**Crystals that contain boron and their calculated net spin moments per atom**

I used SIESTA 5.4.2 with PBE to calculate the net spin moments per atom of 9 crystals that contain boron, and the table lists the results. The mean atomic mass is fixed by the formula of each crystal and is therefore not a calculated result.

```
crystal,structure,mean atomic mass (u),net moment per atom (μB)
FeNi3B3,Cc,38,0.20
Fe4NiPtB6,Amm2,45,0.27
Zn2Co6BN,P4/mmm,51,0.32
RuBC,P-6m2,41,0.32
Ta2Co21B6,Fm-3m,57,0.67
Co2B,I4/mcm,43,0.69
Zr2Co21B6,Fm-3m,51,0.72
Fe4NiPdPt2B4,Amm2,68,0.78
Fe2PdPtB2,Fmm2,72,0.84
```

As a tendency, the net spin moment per atom and the mean atomic mass rise together: the crystals whose net spin moment per atom is larger are mostly those whose mean atomic mass is higher. Co2B does not fit this tendency: its net spin moment per atom is larger than that of Zn2Co6BN (0.69 μB against 0.32 μB), yet its mean atomic mass is lower (43 u against 51 u). Among these crystals, the net spin moment per atom reaches its maximum of 0.84 μB for Fe2PdPtB2 and its minimum of 0.20 μB for FeNi3B3.